Calculated density and volume per atom for crystals that contain fluorine

The table lists the density and volume per atom of 11 crystals that contain fluorine, calculated with SevenNet-l3i5 in SevenNet 0.13.0. The mean atomic mass comes from the chemical formula, not from the calculations.

| crystal | density (g/cm³) | mean atomic mass (u) | volume per atom (Å³) |
|---|---|---|---|
| MgNiF4 (Cmmm) | 3.833 | 26.5 | 11.5 |
| NiF3 (R-3c) | 4.111 | 28.9 | 11.7 |
| CaF2 (Pnma) | 3.347 | 26.0 | 12.9 |
| Ca3ZnF8 (Cmmm) | 3.063 | 28.1 | 15.3 |
| TaNbO4F2 (P4/mmm) | 4.963 | 47.0 | 15.7 |
| HfNiF6 (Fm-3m) | 4.438 | 43.9 | 16.4 |
| RbAgGeF6 (P3m1) | 4.105 | 42.2 | 17.1 |
| Cs2NaFeF6 (Fm-3m) | 4.386 | 45.9 | 17.4 |
| KNa2IrF6 (Fm-3m) | 3.640 | 39.1 | 17.8 |
| TiTl3F6 (Fm-3m) | 6.371 | 77.5 | 20.2 |
| BaSr3Cl4F4 (I4mm) | 3.985 | 51.5 | 21.5 |

At 21.5 Å³, the volume per atom of BaSr3Cl4F4 is the largest in the set, and at 11.5 Å³, that of MgNiF4 is the smallest. The mean atomic mass and the volume per atom mostly rise together across the table. Compare TaNbO4F2 with KNa2IrF6: the mean atomic mass is 47.0 u against 39.1 u, while the volume per atom is 15.7 Å³ against 17.8 Å³, so TaNbO4F2 has the smaller volume per atom despite the higher mean atomic mass. Of the crystals listed, 3 contain nickel. Their mean volume per atom is 13.2 Å³, while that of the others is 17.2 Å³.